The electron affinity, band gap and ionisation energy of 9 films that contain phosphorus were calculated with PBE+D3 in SIESTA and are tabulated below. The crystal structures were relaxed beforehand with PBEsol.

| crystal | crystal structure | film | electron affinity (eV) | band gap (eV) | ionisation energy (eV) |
|---|---|---|---|---|---|
| Al3AsP2(11-20) | P3m1 | 5.9 Å | 5.0 | 0.281 | 5.28 |
| Ga2InSb2P(010) | Imm2 | 4.3 Å | 4.0 | 0.317 | 4.35 |
| AlGa2P3(100) | I-4m2 | 5.8 Å | 5.0 | 0.406 | 5.40 |
| In5Sb2P3(100) | I-4m2 | 4.3 Å | 3.5 | 1.118 | 4.62 |
| GaP(10-10) | wurtzite | 10.0 Å | 3.6 | 1.441 | 5.07 |
| GaInP2(11-20) | P3m1 | 8.0 Å | 3.6 | 1.728 | 5.34 |
| Ga5AsP4(11-20) | R3m | 3.9 Å | 3.6 | 1.821 | 5.41 |
| AlGa2AsP2(11-20) | P3m1 | 3.9 Å | 3.6 | 1.909 | 5.50 |
| LuPO4(110) | I4_1/amd | 7.2 Å | 2.7 | 4.556 | 7.27 |

Crystals with a larger band gap generally have a higher ionisation energy. Although the band gap of In5Sb2P3(100) is larger than that of Al3AsP2(11-20) (1.118 eV against 0.281 eV), its ionisation energy is lower (4.62 eV against 5.28 eV). Ga2InSb2P(010) has the lowest ionisation energy (4.35 eV), and LuPO4(110) the highest (7.27 eV).